Overview of the density and volume per atom of crystals that contain magnesium

For 10 crystals that contain magnesium, I calculated the density and volume per atom with PET-OMAD-S+D3(BJ) as implemented in UPET. The results are collected in the following table. The mean atomic mass in the table is not a result of the calculations but follows directly from the chemical formula.

| crystal | structure | density (g/cm³) | mean atomic mass (u) | volume per atom (Å³) |
|---|---|---|---|---|
| MgCdTe2 | I-42d | 5.0 | 98.0 | 32.507 |
| MgCd5Se6 | P3m1 | 5.4 | 88.3 | 26.934 |
| MgZnTe2 | P6_3mc | 4.9 | 86.2 | 29.422 |
| MgCd2Cl6 | P-31m | 3.8 | 51.3 | 22.538 |
| MgZnSeS | R3m | 3.8 | 50.2 | 21.725 |
| MgIn2GeO6 | P-6m2 | 6.0 | 42.3 | 11.664 |
| Sr2MgB2S6 | C2/m | 3.2 | 37.6 | 19.686 |
| MgZn2O3 | P3m1 | 4.8 | 33.8 | 11.616 |
| MgZnO2 | P3m1 | 4.3 | 30.4 | 11.617 |
| Mg3ReH7 | P6_3/mmc | 4.4 | 24.2 | 9.211 |

The smallest volume per atom in this set is that of Mg3ReH7 (9.211 Å³), and the largest is that of MgCdTe2 (32.507 Å³). Looking at the volumes per atom and mean atomic masses together, a larger volume per atom is mostly accompanied by a higher mean atomic mass.

This does not hold for MgZnTe2 and MgCd5Se6. Although the volume per atom of MgZnTe2 is larger (29.422 Å³ compared with 26.934 Å³), its mean atomic mass of 86.2 u is lower than the 88.3 u of MgCd5Se6. I find a mean volume per atom of 11.632 Å³ for the 3 crystals that contain oxygen, and 23.146 Å³ for the rest.